Calculated maximum shift of a host atom, defect formation energy and outward shift of the neighbours for point defects in crystals that contain boron

We calculate the maximum shift of a host atom, defect formation energy and outward shift of the neighbours of 8 point defects in crystals that contain boron with PBEsol, running VASP, and collect the results in this table.

```
crystal  crystal structure                                                                 defect  max. shift of a host atom (Å)  defect formation energy (eV)  mean outward shift of neighbours (Å)
GaBP2                  R3m                                     Ga-on-B antisite, cell of 28 atoms                          0.284                          -0.8                                 0.263
B3SbAs2               P3m1                      Sb-on-As antisite (site 1 of 2), cell of 24 atoms                          0.151                           0.9                                 0.113
ReB2              P6_3/mmc                                           Re vacancy, cell of 23 atoms                          0.032                           6.1                                -0.022
B                     R-3m                              B vacancy (7-fold site), cell of 47 atoms                          0.143                           3.3                                 0.034
YB2                 P6/mmm                                            Y vacancy, cell of 23 atoms                          0.034                           5.1                                 0.004
B2Te5                 I4/m                                            B vacancy, cell of 27 atoms                          0.122                           1.2                                 0.115
BN                wurtzite  N vacancy, +1.5% biaxial strain in the (0001) plane, cell of 35 atoms                          0.065                           5.5                                 0.055
WB2               P6_3/mmc                              B vacancy (site 1 of 3), cell of 47 atoms                          0.065                           2.7                                 0.004
```

The Ga-on-B antisite in GaBP2 has the largest outward shift of the neighbours in the table, at 0.263 Å, and the Re vacancy in ReB2 has the smallest, at -0.022 Å. Crystals with a larger outward shift of the neighbours mostly have a larger maximum shift of a host atom as well. The B vacancy in B2Te5 and the Sb-on-As antisite in B3SbAs2 run against this tendency: the B vacancy in B2Te5 has the larger outward shift of the neighbours (0.115 Å against 0.113 Å), yet its maximum shift of a host atom is smaller (0.122 Å against 0.151 Å).